The table below lists 12 crystals that contain bismuth with their minimum direct gap, formation energy, density and mean nearest-neighbour distance. All of these values come from PBE calculations run in CP2K.

```
crystal	structure	minimum direct gap (eV)	formation energy (eV/atom)	density (g/cm³)	mean nearest-neighbour distance (Å)
Y2ScBiO6	R3	3.14	-2.8699	5.987	2.1935
TaNbBi2O8	Pm	2.58	-1.9126	7.689	2.0580
ScBiO3	Cm	2.40	-2.2262	6.932	2.1402
Ca2NbBiO6	I4/m	2.17	-2.3044	5.452	2.1291
NaSr3BiO6	R-3c	2.05	-2.0860	5.497	2.2893
KBiS2	R-3m	1.74	-0.8303	4.595	2.9714
ScBiTeO2	I4mm	1.47	-1.7758	7.301	2.4223
AlBiSe3	R3c	1.07	-0.4949	6.036	2.6315
Li3Bi	Fm-3m	0.93	-0.5302	4.890	2.9373
BaNaZrBiO6	F-43m	0.93	-2.1406	6.109	2.2781
ScBiN2	C2/m	0.87	-0.4244	8.063	2.2844
ScAlBi2	R3m	0.50	-0.0250	5.593	2.8304
```

The minimum direct gap and the formation energy mostly pull in opposite directions here. Where the minimum direct gap is larger, the formation energy is usually lower. KBiS2 and BaNaZrBiO6 go against the trend. KBiS2 has the larger minimum direct gap of the two (1.74 eV versus 0.93 eV), but its formation energy of -0.8303 eV/atom is higher than the -2.1406 eV/atom we get for BaNaZrBiO6. If you scan the minimum direct gap column, the top value belongs to Y2ScBiO6 with 3.14 eV and the bottom value to ScAlBi2 with 0.50 eV. For the 7 crystals that contain oxygen, the minimum direct gap averages 2.11 eV, compared with 1.02 eV for the remaining ones.